### Calculated density of states near the Fermi level and volume per atom for crystals that contain boron

This table collects calculated density of states near the Fermi level and volume per atom for 8 crystals that contain boron, obtained with r2SCAN in VASP.

```
crystal            DOS within 0.2 eV of the Fermi level (states/eV per atom)  volume per atom (Å³)
Ir2B3 (C2/m)                                                             0.3                  10.1
InBSb2 (P-4m2)                                                           0.1                  26.0
MnB2 (P6/mmm)                                                            0.4                   8.0
LaRh2B2C (I4/mmm)                                                        0.3                  13.0
In3BP2N2 (P-4m2)                                                         0.1                  16.8
InBC (P-6m2)                                                             0.2                  12.3
MoB2 (R-3m)                                                              0.3                   9.1
Cr2AlB (P6_3/mmc)                                                        0.8                  11.2
```

The largest volume per atom belongs to InBSb2, at 26.0 Å³, while MnB2 has the smallest, at 8.0 Å³. The volume per atom and the density of states near the Fermi level tend to move in opposite directions: a larger volume per atom usually goes with a lower density of states near the Fermi level. An exception is Cr2AlB, whose volume per atom of 11.2 Å³ is larger than that of MoB2 (9.1 Å³), while its density of states near the Fermi level, 0.8 states/eV per atom, is higher than that of MoB2, 0.3 states/eV per atom. The 3 crystals that contain indium have a mean volume per atom of 18.4 Å³, while the others have one of 10.3 Å³.